Crystals of three elements: net spin moment per atom, density and formation energy

Calculations with LDA, carried out in the unnamed plane-wave code, provide the net spin moment per atom, density and formation energy of the 11 crystals of three elements listed in the table below.

```
crystal    structure  net moment per atom (μB)  density (g/cm³)  formation energy (eV/atom)
Ni7CuC2       P4/mmm                      0.15             8.44                        0.24
Fe3CoB2         Fmm2                      0.86             8.32                       −0.40
MnZn6O8        Fm-3m                      0.20             6.52                       −1.64
Fe5Co4Ni      P4/mmm                      2.05             9.02                        0.05
MnNiS2         Fd-3m                      0.72             5.63                       −0.40
Fe3Ni3Se8       C2/m                      0.12             7.62                       −0.34
LiCo2O4       spinel                      0.14             5.21                       −1.64
NbMnGe         P-62m                      0.19             8.89                       −0.38
FeCoNi          Imm2                      1.46             9.38                        0.03
Fe3ReGe8        C222                      0.28             9.25                       −0.11
CoNiPt4       P4/mmm                      0.61            18.69                       −0.06
```

Averaged over the 6 crystals that contain nickel, the formation energy is −0.08 eV/atom. For the others, the mean is −0.83 eV/atom. As a general tendency, rather than a rule, the crystals with a higher density are also those with a higher formation energy. Fe3ReGe8 departs from this tendency: its density is higher than that of Ni7CuC2 (9.25 g/cm³ against 8.44 g/cm³), yet its formation energy is lower (−0.11 eV/atom against 0.24 eV/atom). The same irregularity appears for CoNiPt4 relative to Fe5Co4Ni. Here CoNiPt4 has the higher density of the two, with 18.69 g/cm³ against 9.02 g/cm³, and yet its formation energy is lower, amounting to −0.06 eV/atom as against 0.05 eV/atom for Fe5Co4Ni.